# Crystals that contain zinc: band gaps

In this example, 8 crystals that contain zinc are compared. Their band gaps were calculated with LDA, using FLEUR MaX-R8.1. The structures were not relaxed in these calculations. They had already been relaxed with r2SCAN. The mean atomic mass is not calculated in the same way as the other columns. It is obtained from the formula alone.

| crystal | structure | band gap (eV) | mean atomic mass (u) |
|---|---|---|---|
| MgZn4O5 | R-3m | 1.40 | 37 |
| ZnGa2Te4 | I-4 | 0.96 | 102 |
| Zn2Sn2TeSe3 | P4/mmm | 0.00 | 92 |
| Zn2CdS3 | P3m1 | 1.20 | 57 |
| ZnO | rock salt | 0.89 | 41 |
| Zn2TeSe | R3m | 0.34 | 84 |
| Zn2SnTe2Se | P-3m1 | 0.00 | 97 |
| ZnPtTeSe | P4/mmm | 0.00 | 117 |

For the 4 crystals that contain selenium, the band gap averages 0.09 eV. The remaining crystals average 1.11 eV. A larger band gap mostly goes with a lower mean atomic mass in this table, but not in every case. An exception to this tendency is formed by ZnGa2Te4 and Zn2Sn2TeSe3. The band gap of ZnGa2Te4 is larger (0.96 eV against 0.00 eV), yet its mean atomic mass (102 u) is higher than that of Zn2Sn2TeSe3 (92 u). Calculations of this kind do not show whether all of these crystals can be made. Some of them exist only on paper.